### Computed density of states near the Fermi level and Fermi velocity of crystals of space group Cmmm

This entry records density of states near the Fermi level and Fermi velocity of 11 crystals of space group Cmmm. The values were calculated with PBEsol, using FLEUR. The crystal structures had been relaxed with r2SCAN beforehand. Unlike the other columns, the mean atomic mass followed directly from the formula.

| crystal | DOS within 0.2 eV of the Fermi level (states/eV per atom) | mean Fermi velocity (×10⁵ m/s) | mean atomic mass (u) |
|---|---|---|---|
| AgBi3 | 0.55 | 7.66 | 184 |
| NbMo | 0.62 | 7.52 | 94 |
| W2SiGe | 0.67 | 6.57 | 117 |
| TaW | 0.76 | 6.42 | 182 |
| AgMo | 0.67 | 5.73 | 102 |
| Mo2SiGe | 0.84 | 5.24 | 73 |
| CuPt3 | 0.84 | 4.96 | 162 |
| TiSi | 0.55 | 4.32 | 38 |
| IrW | 0.73 | 4.11 | 188 |
| PdPt3 | 1.87 | 3.23 | 173 |
| Ti2AlCu | 1.05 | 2.98 | 47 |

In Fermi velocity, the table spanned 2.98 ×10⁵ m/s (Ti2AlCu) to 7.66 ×10⁵ m/s (AgBi3). A tendency showed between Fermi velocity and density of states near the Fermi level: as one rose, the other mostly fell. TaW and TiSi did not fit the tendency. TaW had the higher Fermi velocity, 6.42 ×10⁵ m/s against 4.32 ×10⁵ m/s, and still the higher density of states near the Fermi level, 0.76 states/eV per atom against 0.55 states/eV per atom.